For 15 crystals that contain chromium we calculated the density and net spin moment per atom with LAK, using VASP, and the results are collected in the following table. Note for the mean atomic mass: it comes from the formula alone, not from the calculations.

```
crystal           density (g/cm³)  mean atomic mass (u)  net moment per atom (μB)
CrTe (NiAs type)              6.0                    90                     2.000
Ta2CrN3 (P-62m)              11.3                    76                     0.279
HfNbCr2N2 (P4mm)              9.4                    67                     0.000
Cr2HgS4 (spinel)              5.0                    62                     0.857
HfCr2N3 (I4/mmm)              8.7                    54                     0.988
HfTi4CrN6 (P3m1)              7.0                    42                     0.177
MgCr2S4 (spinel)              3.1                    37                     0.857
CaY2CrO6 (R-3)                4.7                    37                     0.200
CrN (I4/mmm)                  5.9                    33                     0.000
RbKCrF6 (F-43m)               3.5                    32                     0.222
TiCrCN (Cm)                   5.4                    31                     0.000
TiCrCN (P4/mmm)               5.3                    31                     0.725
TiCrSiC3 (P3m1)               3.8                    27                     0.333
K2CrF6 (Fm-3m)                3.1                    27                     0.222
CrSO6 (P4/mmm)                3.4                    23                     0.272
```

Among the crystals that contain nitrogen, 7 in all, the mean density is 7.6 g/cm³, while the remaining crystals average 4.1 g/cm³. On the whole, the density goes up with the mean atomic mass: where the mean atomic mass is higher, the density tends to be higher too. The tendency does not hold everywhere. Compare MgCr2S4 and TiCrCN (Cm): the mean atomic mass is 37 u for MgCr2S4 and 31 u for TiCrCN (Cm), while the density is 3.1 g/cm³ for MgCr2S4 and 5.4 g/cm³ for TiCrCN (Cm), so the density of MgCr2S4 is lower. The comparison between MgCr2S4 and TiCrCN (Cm) is settled by volume. With 19.35 Å³ per atom against 9.71 Å³, the atoms of MgCr2S4 are spread out enough that, despite their greater mass, its density ends up lower, since density is the mean atomic mass divided by the volume per atom.